# Computed minimum optical phonon frequency, elastic constant C13, density and elastic constant C33, crystals that contain europium

The table below gives calculated minimum optical phonon frequency, elastic constant C13, density and elastic constant C33 for 14 crystals that contain europium, obtained with SevenNet-l3i5 as implemented in SevenNet.

```
crystal,min. optical phonon at Γ (cm⁻¹),C13 (GPa),density (g/cm³),C33 (GPa)
EuAgO2 (R-3m),83.80,69.1,6.66,202
LiEuO2 (R-3m),101.07,32.5,4.78,165
EuSiN2 (P3m1),109.40,33.8,6.15,160
Eu3In2O5F2 (I4/mmm),-109.23,75.9,6.99,152
EuPd2AsP (P4mm),76.84,81.6,8.35,147
Eu2Sc2As2C (P-6m2),45.62,42.6,5.53,136
EuAl9CoPd (P-6m2),29.91,62.1,4.25,102
Eu2TeS (P4/mmm),27.02,10.2,6.24,94
EuAl9PdRh (P-6m2),22.94,66.8,4.44,74
Eu3Te2S (P-3m1),52.12,20.0,6.39,50
Eu2TeSe (R-3m),62.29,18.8,6.54,46
NaEuTl2 (P4/mmm),37.04,17.9,8.11,34
NaEuZn2 (P4/mmm),67.39,14.9,5.02,28
NaEuCd2 (P4/mmm),41.87,10.6,5.53,23
```

On the whole, elastic constant C13 and elastic constant C33 rise together: where the elastic constant C13 is higher, the elastic constant C33 tends to be higher as well. One counter-example is EuAl9PdRh, whose elastic constant C13 of 66.8 GPa is higher than the 32.5 GPa of LiEuO2. Even so, its elastic constant C33 is lower, at 74 GPa compared with 165 GPa. In the phonon frequency table, a negative entry stands for an imaginary frequency. Such a frequency means that the structure is unstable in the form given. Not every crystal in this data set has necessarily been made. The calculations do not settle that question, and some entries are purely theoretical.